Films that contain tellurium: mean nearest-neighbour distance and surface energy

For 12 films that contain tellurium, the mean nearest-neighbour distance and surface energy given below were obtained from PET-OMat-S calculations carried out in UPET.

| crystal | crystal structure | film | mean nearest-neighbour distance (Å) | surface energy (J/m²) |
|---|---|---|---|---|
| Zn2TeSe(11-20) | P3m1 | 8.4 Å | 2.49 | 0.17 |
| NiTe(10-10) | NiAs type | 13.8 Å | 2.61 | 0.45 |
| InCuTe2(110) | I-42d | 6.6 Å | 2.61 | 0.27 |
| Pt3Te4(10-11) | R-3m | 10.4 Å | 2.63 | 0.64 |
| MgZn4Te5(11-20) | R3m | 6.5 Å | 2.64 | 0.26 |
| Mn3Cd2Te5(11-20) | R3m | 4.5 Å | 2.71 | 0.23 |
| Zn2CdHg2Te5(010) | Imm2 | 8.9 Å | 2.73 | 0.15 |
| GeSn2Te2Se(11-20) | P3m1 | 6.5 Å | 2.75 | 0.32 |
| NaAuTe(11-20) | P6_3/mmc | 7.1 Å | 2.78 | 0.15 |
| CrGeTe2(10-10) | P-3m1 | 14.4 Å | 2.82 | 0.18 |
| MgTe2(110) | Pa-3 | 12.4 Å | 2.83 | 0.39 |
| SrTe(110) | rock salt | 14.0 Å | 3.28 | 0.56 |

Separating the 3 crystals that contain zinc from the others gives mean surface energies of 0.19 J/m² and 0.35 J/m², respectively. Neither a rising nor a falling trend of the mean nearest-neighbour distance with the surface energy can be identified in these data.